The table holds 8 crystals of space group P-1. It lists their density and volume per atom. VASP 6.6.1 was used to compute these with PBE. Unlike the other values, the mean atomic mass is not computed. It comes from the formula alone.

| crystal | mean atomic mass (u) | density (g/cm³) | volume per atom (Å³) |
|---|---|---|---|
| CdF2 | 50.14 | 5 | 16.02 |
| MgI2 | 92.70 | 3 | 51.60 |
| Hg | 200.59 | 11 | 30.97 |
| KRh | 71.00 | 5 | 21.53 |
| MoTe2 | 117.05 | 7 | 27.77 |
| Tm2GeF2 | 89.70 | 8 | 19.12 |
| ZnS | 48.72 | 4 | 21.26 |
| Si4Ge | 36.99 | 4 | 16.20 |

The largest volume per atom belongs to MgI2, with 51.60 Å³. The smallest belongs to CdF2, with 16.02 Å³. Crystals with a higher mean atomic mass mostly have a larger volume per atom as well. This is a tendency, not a strict rule. Compare CdF2 with ZnS. The mean atomic mass is higher for CdF2, at 50.14 u against 48.72 u. The volume per atom of CdF2, 16.02 Å³, is nevertheless smaller than that of ZnS, 21.26 Å³.